## Ruthenium-doped crystals: calculated distance to the site's neighbours and change in volume per atom

The following table gives the distance to the site's neighbours and change in volume per atom for 15 ruthenium-doped crystals. These values come from MACE-MPA-0 calculations carried out in MACE 0.3.16.

| crystal | crystal structure | defect | mean distance to neighbours (Å) | change in volume (%) |
|---|---|---|---|---|
| Ag | fcc | Ru-doped, cell of 27 atoms | 2.91 | -1.03 |
| GeTe | R3m | Ru-doped, cell of 32 atoms | 2.79 | -3.15 |
| PbTe | rock salt | Ru-doped, cell of 32 atoms | 2.78 | -2.32 |
| AlMo3 | Pm-3n | Ru-doped, cell of 32 atoms | 2.77 | -0.18 |
| Al3Ir | Cu3Au type | Ru-doped, cell of 32 atoms | 2.72 | 0.02 |
| WSi2 | I4/mmm | Ru-doped, cell of 27 atoms | 2.62 | 0.31 |
| MnAl6 | Cmcm | Ru-doped, cell of 28 atoms | 2.60 | 1.34 |
| Cu | fcc | Ru-doped, cell of 27 atoms | 2.60 | 0.72 |
| FeNi2 | I4/mmm | Ru-doped, cell of 27 atoms | 2.54 | 0.79 |
| Co | fcc | Ru-doped, cell of 27 atoms | 2.53 | 1.37 |
| FeCo | CsCl type | Ru-doped, cell of 32 atoms | 2.52 | 0.85 |
| Al2CoNi | P4/mmm | Ru-doped, cell of 32 atoms | 2.51 | 1.20 |
| MnFe2Si | Heusler | Ru-doped, cell of 32 atoms | 2.47 | 1.63 |
| CoNiSi4 | R-3m | Ru-doped, cell of 24 atoms | 2.41 | 2.20 |
| ThIr3B2 | P6/mmm | Ru-doped, cell of 36 atoms | 2.24 | -0.19 |

Where the change in volume per atom is larger, the distance to the site's neighbours is usually smaller. The trend does not hold for Ru-doped MnAl6 and Ru-doped ThIr3B2. Although the change in volume per atom of Ru-doped MnAl6 is larger (1.34 % compared with -0.19 %), its distance to the site's neighbours is larger, at 2.60 Å against 2.24 Å.

The 4 crystals that contain cobalt have a mean change in volume per atom of 1.41 %, compared with -0.19 % for the others. The change in volume per atom spans from -3.15 % for Ru-doped GeTe to 2.20 % for Ru-doped CoNiSi4.